### Table of energy above the bulk, mean nearest-neighbour distance, ionisation energy and minimum direct gap for single layers

We calculated the energy above the bulk, mean nearest-neighbour distance, ionisation energy and minimum direct gap of 8 single layers with LDA, using SIESTA 5.4.2. The results are listed below.

<table>
<tr><th>crystal</th><th>energy above the bulk (J/m²)</th><th>mean nearest-neighbour distance (Å)</th><th>ionisation energy (eV)</th><th>minimum direct gap (eV)</th></tr>
<tr><td>Ti2Tl2AsPSe10</td><td>0.3</td><td>2.431</td><td>5.9</td><td>0.92</td></tr>
<tr><td>PbBi2Te4</td><td>0.4</td><td>3.103</td><td>5.5</td><td>1.29</td></tr>
<tr><td>Zn3CdCl8</td><td>0.2</td><td>2.461</td><td>7.9</td><td>4.62</td></tr>
<tr><td>P</td><td>0.5</td><td>2.225</td><td>4.9</td><td>0.61</td></tr>
<tr><td>Sn2SeS3</td><td>0.3</td><td>2.599</td><td>6.6</td><td>1.04</td></tr>
<tr><td>MgI2</td><td>0.1</td><td>2.900</td><td>6.5</td><td>4.08</td></tr>
<tr><td>PbSeO3</td><td>0.9</td><td>1.869</td><td>6.0</td><td>3.55</td></tr>
<tr><td>BP</td><td>0.2</td><td>1.862</td><td>5.3</td><td>0.85</td></tr>
</table>

Of all entries, Zn3CdCl8 has the largest minimum direct gap (4.62 eV) and P the smallest minimum direct gap (0.61 eV). The minimum direct gap and the ionisation energy tend to rise together: a larger minimum direct gap usually comes with a higher ionisation energy. PbSeO3 and Sn2SeS3 go against this tendency. PbSeO3 has the larger minimum direct gap (3.55 eV against 1.04 eV), yet its ionisation energy is lower: 6.0 eV against 6.6 eV. The 3 crystals that contain phosphorus have a mean minimum direct gap of 0.79 eV, the others a mean of 2.92 eV.